# Point defects in crystals that contain barium: maximum gap near the Fermi level, maximum atomic spin moment and change in volume per atom

Listed here are 8 point defects in crystals that contain barium with their maximum gap near the Fermi level, maximum atomic spin moment and change in volume per atom. The values come from calculations with PBE, run in the unnamed code.

| crystal | crystal structure | defect | max. gap near the Fermi level (eV) | max. spin moment of an atom (μB) | change in volume (%) |
|---|---|---|---|---|---|
| KBa4Sb3O | Fmmm | La-doped, cell of 36 atoms | 0.7 | 0.061 | -1.36 |
| BaZrO3 | I4/mcm | La-doped, cell of 30 atoms | 3.2 | 0.183 | 4.08 |
| BaSr2MgGe2O8 | P-3m1 | N-doped, cell of 28 atoms | 2.7 | 0.549 | 0.53 |
| Ba2LaSbO6 | R-3 | N-doped, cell of 40 atoms | 2.5 | 0.597 | 0.52 |
| Ba2MnO3 | C2/c | Ga-doped, cell of 24 atoms | 0.4 | 3.643 | -0.57 |
| BaBe3O4 | P-62c | Cl-doped, cell of 64 atoms | 3.4 | 0.035 | 2.66 |
| BaSrTi2O6 | P4mm | Fe-doped, cell of 30 atoms | 0.5 | 2.886 | -1.11 |
| BaTi2PbO6 | Imm2 | 25% Fe | 0.5 | 2.849 | -0.41 |

In most cases, a crystal whose maximum gap near the Fermi level is larger has a smaller maximum atomic spin moment. Compared with La-doped KBa4Sb3O, N-doped BaSr2MgGe2O8 has a larger maximum gap near the Fermi level, 2.7 eV against 0.7 eV. Even so, its maximum atomic spin moment of 0.549 μB is larger than that of La-doped KBa4Sb3O, 0.061 μB.